Using FLEUR MaX-R8.1 with LDA, we computed the band gaps of 6 crystals that contain sulfur. The table gives the values. The structures used here had been relaxed beforehand with PBEsol. Unlike the other columns, the mean atomic mass followed directly from the formula.

| crystal | band gap (eV) | mean atomic mass (u) |
|---|---|---|
| Ge2SeS (P4/mmm) | 0.00 | 64.1 |
| Li8Te3S (Pm-3m) | 2.26 | 39.2 |
| Zr2SN2 (P-3m1) | 0.51 | 48.5 |
| NbCu3Se2S2 (Cmm2) | 1.40 | 63.2 |
| CsLaSn2S6 (P4/mmm) | 0.00 | 70.2 |
| Li8TeS3 (Pm-3m) | 2.33 | 23.3 |

Ge2SeS and NbCu3Se2S2 were close in mean atomic mass, at 64.1 u and 63.2 u, yet far apart in band gap, at 0.00 eV and 1.40 eV. There was a general trend in the table for the band gap to be smaller when the mean atomic mass was higher. The trend did not hold for NbCu3Se2S2 and Zr2SN2: NbCu3Se2S2 had the higher mean atomic mass (63.2 u, against 48.5 u for Zr2SN2), but its band gap, 1.40 eV, was larger than that of Zr2SN2, 0.51 eV.